This table covers 15 crystals of three elements. Its columns give the shear modulus, minimum optical phonon frequency and formation energy. The numbers come from PBEsol calculations run in the unnamed code.

```
crystal,shear modulus (GPa),min. optical phonon at Γ (cm⁻¹),formation energy (eV/atom)
Ti2CuMo (Heusler),67,185,-0.13
TiCo6Mo (P-6m2),141,149,-0.21
BaAl3Cu (I4mm),37,105,-0.23
TiNbGe2 (Amm2),44,90,-0.41
Ba2SrSi6 (C2/m),39,79,-0.43
SrAgAs (P4_2/mmc),12,-73,-0.52
TiWC (P3m1),125,186,-0.52
W3Mo5N8 (C2/m),247,83,-0.52
RbBiTe2 (P6_3/mmc),15,23,-0.60
Ni3SO6 (R3),74,150,-0.72
TiMo3N2 (Imm2),156,153,-0.73
Zr5Al2C3 (R-3m),105,61,-0.77
Ti2VC3 (P-3m1),210,197,-0.81
RuWO4 (Cmmm),117,132,-1.59
Ba3MoO6 (C2/m),22,57,-2.64
```

- Now compare the minimum optical phonon frequency with the shear modulus. Crystals with a higher minimum optical phonon frequency mostly have a higher shear modulus as well. This is a tendency, not a strict rule.
- Be careful with this trend. For Ti2CuMo, the minimum optical phonon frequency is 185 cm⁻¹ and the shear modulus is 67 GPa. For W3Mo5N8, the minimum optical phonon frequency is 83 cm⁻¹ and the shear modulus is 247 GPa. Here the higher minimum optical phonon frequency comes with a shear modulus that is lower.
- Let us compare averages. The 6 crystals that contain titanium have a mean minimum optical phonon frequency of 160 cm⁻¹. The rest have a mean minimum optical phonon frequency of 69 cm⁻¹.
- The minimum optical phonon frequency is highest for Ti2VC3. Its value is 197 cm⁻¹. The minimum optical phonon frequency is lowest for SrAgAs. Its value is -73 cm⁻¹.

Check the table for negative phonon frequencies first. A negative number marks an imaginary frequency. If the table has one, the structure is not stable as it stands.